Properties of films that contain nitrogen: density of states near the Fermi level and surface energy

Calculated values of density of states near the Fermi level and surface energy are given below for 8 films that contain nitrogen. All calculations were performed with PBEsol in VASP.

\begin{tabular}{lrrrr}
\hline
crystal & crystal structure & film & DOS within 0.2 eV of the Fermi level (states/eV per atom) & surface energy (J/m²) \\
\hline
HfTi5N6(100) & C2/m & 9.0 Å & 0.4 & 2.910 \\
NbN(11-20) & NiAs type & 8.9 Å & 0.4 & 2.901 \\
ZrHfN2(11-20) & P-6m2 & 4.7 Å & 0.6 & 2.815 \\
Hf5C2N3(110) & I4/mmm & 6.8 Å & 0.2 & 1.803 \\
TiAl2N3(010) & Pmmn & 4.1 Å & 0.3 & 1.649 \\
Zr2CN(110) & P4/mmm & 9.2 Å & 0.2 & 1.622 \\
ScN(001) & rock salt & 15.7 Å & 0.0 & 1.339 \\
SrZn2N2(110) & P2/m & 10.2 Å & 0.1 & 0.152 \\
\hline
\end{tabular}

In general, the surface energy is higher where the density of states near the Fermi level is higher. Not all crystals follow this pattern. For ZrHfN2(11-20), the density of states near the Fermi level is 0.6 states/eV per atom and thus higher than the 0.4 states/eV per atom of HfTi5N6(100), while the surface energy of ZrHfN2(11-20) (2.815 J/m²) is lower than that of HfTi5N6(100) (2.910 J/m²). Averaged over the 3 crystals that contain hafnium, the surface energy is 2.509 J/m². The remaining crystals average 1.533 J/m². The surface energy ranges from 0.152 J/m² for SrZn2N2(110) to 2.910 J/m² for HfTi5N6(100).